# Maximum zone-centre phonon frequency without LO shift and elastic constant C12 of crystals with the half-Heusler structure: calculated values

For 7 crystals with the half-Heusler structure I computed the maximum zone-centre phonon frequency without LO shift and elastic constant C12 with SevenNet-l3i5+D3(BJ) in SevenNet 0.13.0. The table gives the results.

```
crystal,"max. phonon at Γ, no LO shift (cm⁻¹)",C12 (GPa)
NbRhPb,159,115.6
HfRhBi,176,122.1
ScPdAs,235,124.1
ScPdP,222,127.3
HfRhP,248,146.2
NbRhGe,206,164.2
NbRhSi,290,196.7
```

In general, where the elastic constant C12 is higher, the maximum zone-centre phonon frequency without LO shift tends to be higher too. Compared with ScPdAs, NbRhGe has a higher elastic constant C12 (164.2 GPa against 124.1 GPa) and still a maximum zone-centre phonon frequency without LO shift that is lower (206 cm⁻¹ against 235 cm⁻¹). For HfRhBi the elastic constant C12 is 122.1 GPa and the maximum zone-centre phonon frequency without LO shift 176 cm⁻¹. For ScPdAs the elastic constant C12 is similar at 124.1 GPa, but the maximum zone-centre phonon frequency without LO shift is clearly different at 235 cm⁻¹.